## Band gap and effective electron mass of crystals of space group Amm2 that contain oxygen

For 8 crystals of space group Amm2 that contain oxygen, the band gap and effective electron mass were calculated with PBEsol+U, using SIESTA. The results are gathered in the table below. These calculations start from structures that had been relaxed with r2SCAN, not with the method used for the values themselves. The mean atomic mass in the table is not a result of the calculations. It follows directly from the formula.

```
crystal,band gap (eV),electron mass (mₑ),mean atomic mass (u)
ZnCdSn4O10,0.68,0.19,50.79
ZnCuSn4O10,1.10,0.23,47.73
BaSn2PbO6,0.87,0.29,67.79
MgZnSn4O10,1.39,0.24,45.28
HfTiSn2O6,1.99,0.36,55.98
Ba2SrTi3O9,2.32,0.73,43.32
SrCa2Ti3O9,2.38,0.73,30.36
SrTi3Pb2O9,2.38,0.81,52.64
```

If we compare the effective electron mass with the band gap, we see a general tendency for a larger effective electron mass to come with a larger band gap. The tendency is not without exceptions. Compare BaSn2PbO6 with ZnCuSn4O10: the effective electron mass of BaSn2PbO6, 0.29 mₑ, is larger than the 0.23 mₑ of ZnCuSn4O10, and yet the band gap of BaSn2PbO6, 0.87 eV, is smaller than that of ZnCuSn4O10, 1.10 eV.